Computed distance to the site's neighbours and density of states near the Fermi level of point defects in crystals that contain sulfur

For 13 point defects in crystals that contain sulfur, we calculated the distance to the site's neighbours and density of states near the Fermi level with LDA in SIESTA, and the results are collected below.

| crystal | crystal structure | defect | mean distance to neighbours (Å) | DOS within 0.4 eV of the Fermi level (states/eV per atom) |
|---|---|---|---|---|
| NbW3SeS7 | P3m1 | 14.3% Sb | 2.905 | 0.328 |
| W4Te5S3 | Pm | 12.5% Ta | 2.717 | 0.348 |
| Ta2Mo2TeS7 | Cm | 14.3% As | 2.648 | 0.488 |
| HfTeS2 | – | 12.5% Cl, sheet | 2.578 | 0.158 |
| TiPtS4 | P-3m1 | In-doped, cell of 24 atoms | 2.573 | 0.193 |
| ScNbSe2S2 | P3m1 | 12.5% Cl | 2.563 | 0.629 |
| TiS | NiAs type | 12.5% Se | 2.518 | 0.578 |
| Nb3S2O2 | Pm | 25% P | 2.444 | 0.422 |
| TaMoSe2S2 | P3m1 | P-doped, cell of 24 atoms | 2.421 | 0.365 |
| TiS2 | – | 11.1% Ta, sheet | 2.420 | 0.310 |
| ZrTiSe2S2 | P-3m1 | 12.5% P | 2.416 | 0.229 |
| NbSnS2 | P6_3/mmc | 25% O | 2.176 | 0.294 |
| Co3S4 | Fd-3m | 8.33% Ni | 2.119 | 0.549 |

Set against each other, the density of states near the Fermi level and the distance to the site's neighbours of these crystals show no clear connection. The density of states near the Fermi level ranges from 0.158 states/eV per atom for HfTeS2 with 12.5% Cl up to 0.629 states/eV per atom for ScNbSe2S2 with 12.5% Cl.